## Calculated volume per atom and formation energy of crystals of space group R3m that contain arsenic

Here we look at 11 crystals of space group R3m that contain arsenic. Their volume per atom and formation energy were calculated with MACE-MPA-0, using MACE 0.3.16, and are collected in the table. The mean atomic mass is not a result of the calculations. It follows directly from the chemical formula.

| crystal | volume per atom (Å³) | formation energy (eV/atom) | mean atomic mass (u) |
|---|---|---|---|
| Tl3AsSe3 | 31.749 | −0.329 | 132.14 |
| AlIn4As5 | 28.336 | −0.272 | 86.09 |
| Al2BiAs | 27.838 | −0.133 | 84.47 |
| Ga5Sb2As3 | 26.145 | −0.242 | 81.69 |
| Al3Ga2SbAs4 | 24.527 | −0.369 | 64.18 |
| AlGa7As6N2 | 20.390 | −0.234 | 62.04 |
| LiInAsCl | 26.718 | −0.921 | 58.03 |
| AlGa6As3P4 | 21.978 | −0.420 | 56.71 |
| Al2Ga2As3P | 22.833 | −0.434 | 56.14 |
| Al2B3As5 | 17.605 | 0.059 | 46.10 |
| Al4As3P | 22.662 | −0.514 | 45.46 |

In this set, no crystal has a volume per atom above that of Tl3AsSe3 (31.749 Å³), and none has one below that of Al2B3As5 (17.605 Å³). On the whole, a higher mean atomic mass goes with a larger volume per atom in this table. Not every pair follows this. Although AlGa7As6N2 has a higher mean atomic mass than Al2Ga2As3P (62.04 u against 56.14 u), its volume per atom is smaller (20.390 Å³ against 22.833 Å³). A mean volume per atom of 23.271 Å³ is found for the 8 crystals that contain aluminium, and one of 28.204 Å³ for the rest.